**Computed bulk modulus, maximum zone-centre phonon frequency without LO shift and longitudinal speed of sound of crystals of four elements**

For 13 crystals of four elements, the table gives the bulk modulus, maximum zone-centre phonon frequency without LO shift and longitudinal speed of sound. The values come from calculations with rigid-ion Morse, carried out in LAMMPS.

| crystal | structure | bulk modulus (GPa) | max. phonon at Γ, no LO shift (cm⁻¹) | longitudinal speed of sound (km/s) |
|---|---|---|---|---|
| BaCaZr2O6 | Fm-3m | 182.7 | 977.08 | 7.8 |
| BaSr2Zr3O9 | P-3m1 | 181.1 | 947.27 | 7.5 |
| Ca2ZrTiO6 | P4/mmm | 180.6 | 1044.80 | 8.7 |
| Ba2SrZr3O9 | P-3m1 | 180.5 | 929.05 | 7.3 |
| CaCr4CoO8 | F-43m | 171.0 | 932.26 | 7.2 |
| MgTiGeO5 | Amm2 | 170.7 | 893.06 | 8.2 |
| Sr2ZrSnO6 | Amm2 | 168.2 | 917.68 | 7.2 |
| BaSr2Ti3O9 | Cmmm | 166.5 | 724.66 | 7.3 |
| MgSc2GeO6 | P2_1/c | 160.8 | 843.15 | 7.9 |
| SrCaSn2O6 | Imm2 | 158.3 | 850.33 | 6.8 |
| Mg4SiSnO8 | F-43m | 149.4 | 893.98 | 7.4 |
| Mg3ZnSi2O8 | Pmc2_1 | 123.5 | 912.48 | 7.3 |
| Mg4SiGeO8 | I-4 | 112.9 | 887.93 | 7.0 |

The maximum zone-centre phonon frequency without LO shift is highest for Ca2ZrTiO6 (1044.80 cm⁻¹). It is lowest for BaSr2Ti3O9 (724.66 cm⁻¹). On the whole, the crystals with the higher maximum zone-centre phonon frequency without LO shift are also those with the higher bulk modulus. One exception is Mg3ZnSi2O8. Its maximum zone-centre phonon frequency without LO shift of 912.48 cm⁻¹ exceeds the 724.66 cm⁻¹ of BaSr2Ti3O9, but its bulk modulus (123.5 GPa) is lower than that of BaSr2Ti3O9 (166.5 GPa). The comparison of Mg4SiSnO8 and MgSc2GeO6 likewise runs against the tendency. Mg4SiSnO8 has a maximum zone-centre phonon frequency without LO shift of 893.98 cm⁻¹, which is higher than the 843.15 cm⁻¹ of MgSc2GeO6. Its bulk modulus of 149.4 GPa is nevertheless lower than the 160.8 GPa of MgSc2GeO6. The 5 crystals that contain zirconium have a mean maximum zone-centre phonon frequency without LO shift of 963.18 cm⁻¹. The others average 867.23 cm⁻¹.